# Calculated Young's modulus and elastic constant C11 of crystals of space group F-43m

The Young's modulus and elastic constant C11 of 13 crystals of space group F-43m were computed at the PBEsol level with the unnamed plane-wave code. The table below gives the results.

| crystal | Young's modulus (GPa) | C11 (GPa) |
|---|---|---|
| Li2CdAg | 35.2 | 51.78 |
| Ga7InSb8 | 68.5 | 76.02 |
| LiAlCo4Se8 | 94.3 | 118.10 |
| ReTeS | 117.2 | 134.73 |
| InCu4Au | 116.4 | 182.02 |
| TiTaAlW | 158.6 | 228.40 |
| ZrHfAl4 | 234.3 | 262.78 |
| TaCuW2 | 163.9 | 279.64 |
| TiCu4Ir | 200.9 | 328.46 |
| ZrMnIrGe | 207.2 | 339.73 |
| HfMnIrGe | 209.8 | 354.45 |
| TiMnIrGe | 282.0 | 393.42 |
| TaVRuW | 289.3 | 472.31 |

TaVRuW had the highest elastic constant C11, at 472.31 GPa, and Li2CdAg the lowest, at 51.78 GPa. Crystals with a higher elastic constant C11 mostly had a higher Young's modulus as well.

TiCu4Ir (elastic constant C11 328.46 GPa, Young's modulus 200.9 GPa) and ZrHfAl4 (elastic constant C11 262.78 GPa, Young's modulus 234.3 GPa) did not fit: the crystal with the higher elastic constant C11 had the lower Young's modulus. The mean elastic constant C11 was 354.01 GPa for the 4 crystals that contain iridium and 200.64 GPa for all other entries. Down one group of the periodic table, the elastic constant C11 changed without a steady trend: TiMnIrGe 393.42 GPa, ZrMnIrGe 339.73 GPa, HfMnIrGe 354.45 GPa.